Films that contain cobalt: calculated net spin moment per atom and work function

For 9 films that contain cobalt, the net spin moment per atom and work function given below were computed with GPAW 26.7.0 at the revPBE level. The crystal structures entering these calculations had been optimized with PBE.

| crystal | crystal structure | film | net moment per atom (μB) | work function (eV) |
|---|---|---|---|---|
| Co2NiIr(110) | Pmmm | 6.3 Å | 1.188 | 5.00 |
| FeCoNi(001) | – | 12 Å, Fe at the surface | 1.704 | 4.87 |
| FeCo2Ni2Pd(001) | – | 12 Å, Pd at the surface | 1.319 | 4.84 |
| Co5Pd2(0001) | – | 14 Å, Pd at the surface | 1.280 | 4.79 |
| TiCo2Pt(110) | – | 8 Å, Pt at the surface | 0.557 | 4.74 |
| Co2B(101) | I4/mcm | 8.1 Å | 0.742 | 4.53 |
| MnCo2Pd(110) | P4mm | 7.8 Å | 1.943 | 4.35 |
| Fe3Co2Pt(010) | Cmmm | 5.8 Å | 2.160 | 4.04 |
| TiCo(110) | – | 8 Å, Ti at the surface | 0.115 | 3.98 |

The net spin moment per atom ranges from 0.115 μB for TiCo(110) to 2.160 μB for Fe3Co2Pt(010). The present results reveal no clear association between work function and net spin moment per atom. Crystals that contain iron, 3 in number, show a mean net spin moment per atom of 1.728 μB, whereas the others show a mean of 0.971 μB.